Below are the distance to the site's neighbours and change in volume per atom for 12 point defects in crystals that contain tin. All values come from PBE+D3(BJ) calculations that I ran in GPAW.

| crystal | crystal structure | defect | mean distance to neighbours (Å) | change in volume (%) |
|---|---|---|---|---|
| SnSeS | P-3m1 | 25% Ta | 2.5828 | -3.996 |
| TiSn3Se4S4 | P3m1 | Al-doped, cell of 36 atoms | 2.5601 | -2.333 |
| PtSnS4 | P2/m | Nb-doped, cell of 24 atoms | 2.4922 | -1.787 |
| SnO | P4/nmm | 25% N, +1.2% biaxial strain in the (001) plane | 2.1844 | -1.442 |
| Sn2SeS3 | Cm | Nb-doped, cell of 24 atoms | 2.5018 | -0.816 |
| TaSnSe2S2 | P3m1 | 25% Cl | 2.6183 | -0.227 |
| TiSnS4 | P-3m1 | 6.25% Cl | 2.6981 | -0.182 |
| Sn2Se3S | P3m1 | Sb-doped, cell of 24 atoms | 2.7564 | 0.098 |
| TiSnSe4 | P2/m | Sb-doped, cell of 24 atoms | 2.7472 | 0.129 |
| TaSnSe4 | P-3m1 | 25% Nb | 2.6263 | 0.140 |
| HfSn2SeS5 | P3m1 | Sb-doped, cell of 36 atoms | 2.9609 | 0.532 |
| Sn4Se3S5 | P3m1 | 8.33% Bi | 2.8292 | 0.588 |

No crystal in the table exceeds Sn4Se3S5 with 8.33% Bi in change in volume per atom (0.588 %), and none falls below SnSeS with 25% Ta (-3.996 %). Crystals with a larger change in volume per atom tend to have a larger distance to the site's neighbours as well, though not in every case. An example against the trend: SnO with 25% N has a larger change in volume per atom than SnSeS with 25% Ta, -1.442 % compared with -3.996 %, and still a smaller distance to the site's neighbours, 2.1844 Å compared with 2.5828 Å. TaSnSe4 with 25% Nb and Sb-doped Sn2Se3S do not follow the tendency either. With 0.140 % against 0.098 %, TaSnSe4 with 25% Nb has the larger change in volume per atom, but its distance to the site's neighbours is smaller, at 2.6263 Å compared with 2.7564 Å for Sb-doped Sn2Se3S.